This table holds calculated values, not measured ones: the effective hole mass and band gap of 8 crystals that contain scandium, obtained with SCAN in VASP 6.6.1. The geometries were fixed in advance by a relaxation with PBEsol, and these calculations used them as they were.

| crystal | structure | hole mass (mₑ) | band gap (eV) |
|---|---|---|---|
| ScAl5N6 | P3m1 | 1.5 | 3.43 |
| ScBN2 | P3m1 | 1.0 | 2.29 |
| ScNbO4 | P-4m2 | 1.3 | 2.25 |
| ScBiH6 | Fm-3m | 0.5 | 2.06 |
| YScAlN3 | Imm2 | 0.4 | 0.97 |
| Sc3InN4 | I4/mmm | 0.5 | 0.95 |
| YSc2GaN4 | Pmmm | 0.4 | 0.94 |
| Y2ScAlN4 | R3m | 0.4 | 0.62 |

Averaged over the 3 crystals that contain yttrium, the effective hole mass is 0.4 mₑ, compared with 1.0 mₑ for the remaining crystals. A larger band gap usually goes with a larger effective hole mass here. ScBN2 and ScNbO4 go against this: with 2.29 eV against 2.25 eV, ScBN2 has the larger band gap, while its effective hole mass (1.0 mₑ) is smaller than that of ScNbO4 (1.3 mₑ).